Below are 11 crystals that contain lithium. For each, the elastic constant C12 and density are given. The values come from rev-vdW-DF2 calculations in CP2K.

```
crystal    structure  C12 (GPa)  density (g/cm³)
LiCSN            R3m      12.12              1.3
LiCl     zinc blende      21.58              1.7
Li3Y           Fm-3m      22.64              1.9
Li2AlAg        F-43m      42.22              4.0
BaLiSb         P-6m2      16.66              4.6
Li2InAg        F-43m      41.09              5.5
BaLiBi         P-6m2      14.99              5.7
LiIn2Rh      Heusler      81.40              8.1
LiPd2Sb      Heusler      98.42              8.6
LiPd2Sn      Heusler     103.49              8.6
LiIn2Ir      Heusler      95.29             10.2
```

There is a positive tendency. Where the elastic constant C12 is higher, the density is mostly higher too. An exception: Li3Y has a higher elastic constant C12 than BaLiBi (22.64 GPa against 14.99 GPa). Its density is lower all the same (1.9 g/cm³ against 5.7 g/cm³). The mean density is 7.9 g/cm³ for the 3 crystals that contain indium, and 4.5 g/cm³ for the rest.